For 6 crystals that contain nickel, we collect here the Debye temperature, elastic constant C11, elastic constant C12 and elastic constant C44 as calculated with AM05 using VASP 6.6.1.

| crystal | elastic Debye temperature (K) | C11 (GPa) | C12 (GPa) | C44 (GPa) |
|---|---|---|---|---|
| NiPt3 (Cu3Au type) | 321.60 | 373.3 | 223.5 | 128 |
| MnNi3 (Cu3Au type) | 521.55 | 287.8 | 158.1 | 151 |
| ThNiSn (half-Heusler) | 269.93 | 233.1 | 46.0 | 35 |
| NiAu3 (Cu3Au type) | 186.64 | 207.8 | 170.4 | 49 |
| NiSi2 (fluorite) | 474.24 | 203.6 | 142.0 | 79 |
| ThNi2 (cubic Laves) | 265.08 | 195.3 | 119.1 | 57 |

At one end of the range sits MnNi3, with a Debye temperature of 521.55 K. At the other end is NiAu3, with 186.64 K. Looking down the table, the crystals with a higher elastic constant C44 mostly show a higher Debye temperature as well. NiPt3 does not fit this tendency: its elastic constant C44 is higher than that of NiSi2 (128 GPa against 79 GPa), yet its Debye temperature is lower (321.60 K against 474.24 K).